The table lists the work function and density of states near the Fermi level of 6 films with (010) faces. All values were calculated with PBE in GPAW. Relaxation of the structures was done earlier, using PBEsol.

| crystal | crystal structure | film | work function (eV) | DOS within 0.2 eV of the Fermi level (states/eV per atom) |
|---|---|---|---|---|
| YPt(010) | Pnma | 4.5 Å | 3.5 | 0.6 |
| NiGe(010) | Pnma | 6.9 Å | 4.6 | 0.5 |
| Ti5Si2Ge8(010) | – | 11 Å, Si at the surface | 4.6 | 0.5 |
| TaWSi4(010) | Cmmm | 4.0 Å | 4.4 | 1.0 |
| NiPtGe2(010) | Pmc2_1 | 17.9 Å | 4.7 | 0.5 |
| TiSi(010) | Cmmm | 16.5 Å | 3.6 | 0.6 |

Where the density of states near the Fermi level is higher, the work function is mostly smaller. Compare TaWSi4(010) with YPt(010). With 1.0 states/eV per atom against 0.6 states/eV per atom, TaWSi4(010) has the higher density of states near the Fermi level. Its work function, however, is larger, at 4.4 eV against 3.5 eV. Splitting the table helps here. The 3 crystals that contain germanium have a mean work function of 4.6 eV, the others one of 3.8 eV.